## Maximum gap near the Fermi level and substitution energy across point defects in crystals that contain oxygen

Here are 14 point defects in crystals that contain oxygen. Their maximum gap near the Fermi level and substitution energy were calculated with PBEsol in Quantum ESPRESSO.

```
crystal    crystal structure                      defect  max. gap near the Fermi level (eV)  substitution energy (eV)
LiBiO3                   R3c  Hf-doped, cell of 40 atoms                                0.87                    −6.285
Ga3InO6                   R3  Al-doped, cell of 40 atoms                                2.25                    −2.721
InCu7O4                 P2/m   F-doped, cell of 24 atoms                                0.30                    −0.163
GaInO3                   R32   F-doped, cell of 40 atoms                                1.41                     0.174
Be3CdO4                   Pm  In-doped, cell of 32 atoms                                1.33                     0.264
MgZn2O3                 P3m1   F-doped, cell of 24 atoms                                0.93                     0.335
LiTaO3                   R3c  Be-doped, cell of 40 atoms                                3.55                     1.480
MgZn5O6                 P31m  Cl-doped, cell of 36 atoms                                1.15                     2.201
HfSi2SnO8              I-4m2  Al-doped, cell of 36 atoms                                2.81                     2.575
SnSiO4                  P2_1  Cl-doped, cell of 24 atoms                                2.73                     3.771
Nb2O5                   Pbam   H-doped, cell of 28 atoms                                2.46                     4.402
Al2O3                    R3m   N-doped, cell of 35 atoms                                2.94                     5.628
SrTiO3      cubic perovskite  Bi-doped, cell of 40 atoms                                2.11                     5.662
ZrHfSi2O8              I-4m2  Ga-doped, cell of 36 atoms                                4.66                     6.088
```

Ga-doped ZrHfSi2O8 tops the table in substitution energy with 6.088 eV, while Hf-doped LiBiO3 sits at the bottom with −6.285 eV. Crystals with a larger maximum gap near the Fermi level mostly have a higher substitution energy too. Be-doped LiTaO3 breaks the pattern relative to Bi-doped SrTiO3, with a larger maximum gap near the Fermi level (3.55 eV vs 2.11 eV) but a lower substitution energy (1.480 eV vs 5.662 eV). F-doped MgZn2O3 and Al-doped Ga3InO6 go against the trend too. The maximum gap near the Fermi level is larger for Al-doped Ga3InO6 (2.25 eV against 0.93 eV), but the substitution energy of Al-doped Ga3InO6 is lower (−2.721 eV against 0.335 eV). Mean substitution energy: −0.903 eV for the 3 crystals that contain indium, 2.375 eV for the others.

All defects are in the neutral state, with energies referenced to the pure elements as the source and sink of atoms.